Listed below are 9 crystals of space group Cmmm with their density, refractive index, effective hole mass and transverse speed of sound. All values were computed with PBEsol using VASP 6.6.1.

| crystal | density (g/cm³) | long-wavelength refractive index | hole mass (mₑ) | transverse speed of sound (km/s) |
|---|---|---|---|---|
| ScTaO4 | 6.780 | 2.314 | 2.125 | 3.747 |
| Hf2GeSnO8 | 8.075 | 2.147 | 1.721 | 3.625 |
| ZrSiO4 | 4.927 | 2.142 | 1.676 | 5.075 |
| HfSiO4 | 7.414 | 2.078 | 1.648 | 4.315 |
| ZrGe2SnO8 | 6.093 | 2.175 | 1.539 | 4.151 |
| Si3CO8 | 4.139 | 2.064 | 1.355 | 5.513 |
| Si3GeO8 | 4.785 | 1.916 | 1.242 | 6.272 |
| Mg3PbSe2S2 | 4.929 | 2.881 | 0.490 | 2.752 |
| Y4TeSeO4 | 5.802 | 2.602 | 0.472 | 2.609 |

Of the crystals listed, Si3GeO8 has the highest transverse speed of sound (6.272 km/s) and Y4TeSeO4 the lowest (2.609 km/s). The table shows a broad inverse relation between refractive index and transverse speed of sound: a higher refractive index usually accompanies a lower transverse speed of sound. The trend does not hold for ScTaO4 relative to Hf2GeSnO8: refractive index 2.314 against 2.147, transverse speed of sound 3.747 km/s against 3.625 km/s. The crystal with the higher refractive index thus has the higher transverse speed of sound.